For 15 crystals that contain gallium, the band gaps were calculated with PBE, using SIESTA, and are collected in the table below. The structures used here come from an earlier relaxation with r2SCAN. Note on the mass column: these values follow from the formulas and are not calculated results.

| crystal | structure | mean atomic mass (u) | band gap (eV) |
|---|---|---|---|
| GaPt3 | I4/mcm | 163.7 | 0.00 |
| Ga3Pd7 | C2/m | 95.4 | 0.00 |
| YScGa2N4 | P4mm | 41.2 | 0.48 |
| Sc2AlGaO6 | Cm | 28.3 | 2.84 |
| La2Sc2Ga2InN7 | Imm2 | 51.4 | 0.48 |
| GaCuW2O8 | P2 | 52.4 | 0.64 |
| GaAlN2 | P3m1 | 31.2 | 2.72 |
| Ga7InN8 | Cmmm | 44.7 | 0.21 |
| AlGaIn4As6 | Cm | 83.8 | 0.16 |
| Ga4C | R-3m | 58.2 | 0.00 |
| AlGa3Sb4 | P-43m | 90.4 | 0.38 |
| Ga5InSb5As | Cm | 95.6 | 0.00 |
| TiGa2 | I4/mmm | 62.4 | 0.00 |
| MnGaSe2I | P2/m | 81.9 | 0.36 |
| GaInBiAs | R3m | 117.1 | 0.00 |

If we take only the 4 crystals that contain aluminium, the mean band gap is 1.52 eV. The crystals outside this group give a mean of 0.20 eV. As a tendency, a larger band gap goes with a lower mean atomic mass. A few crystals may depart from it. Compare AlGa3Sb4 with Ga4C: the band gap is larger for AlGa3Sb4 (0.38 eV) than for Ga4C (0.00 eV), while the mean atomic mass of AlGa3Sb4 (90.4 u) is higher than that of Ga4C (58.2 u). This is an exception to the tendency.

The band gaps here come from PBE, which usually gives values below the measured ones.